Below are longitudinal speed of sound, density and Young's modulus of 13 crystals of space group Pm-3m. We calculated them with UPET at the PET-MAD-S 1.6+D3(BJ) level.

```
crystal   longitudinal speed of sound (km/s)  density (g/cm³)  Young's modulus (GPa)
Ag4I3Cl                                2.952             6.59                     33
Ba3SrF8                                4.670             4.83                     79
BaSr3F8                                5.090             4.52                     90
Ba3CaBr8                               3.143             4.25                     25
Ca4Se3S                                5.347             3.57                     90
Ba3CaH8                                4.372             3.47                     62
Ba3CaCl8                               4.004             3.35                     34
Rb8Se3S                                2.812             3.21                     18
Rb8SeS3                                3.026             3.05                     20
Ca4SeS3                                6.128             2.96                     98
Na8Se3S                                4.390             2.57                     42
Na8SeS3                                5.004             2.16                     46
Na3LiH4                                6.543             1.39                     58
```

The highest Young's modulus in the table belongs to Ca4SeS3, at 98 GPa. The lowest belongs to Rb8Se3S, at 18 GPa. Crystals with a higher longitudinal speed of sound mostly have a higher Young's modulus as well.

Compare Na3LiH4 (longitudinal speed of sound 6.543 km/s, Young's modulus 58 GPa) with BaSr3F8 (longitudinal speed of sound 5.090 km/s, Young's modulus 90 GPa). Here the crystal with the higher longitudinal speed of sound has the lower Young's modulus. Likewise, Na8SeS3 and Ba3CaH8 do not follow the tendency. The longitudinal speed of sound is higher for Na8SeS3 (5.004 km/s) than for Ba3CaH8 (4.372 km/s). The Young's modulus of Na8SeS3 is nonetheless lower (46 GPa vs. 62 GPa).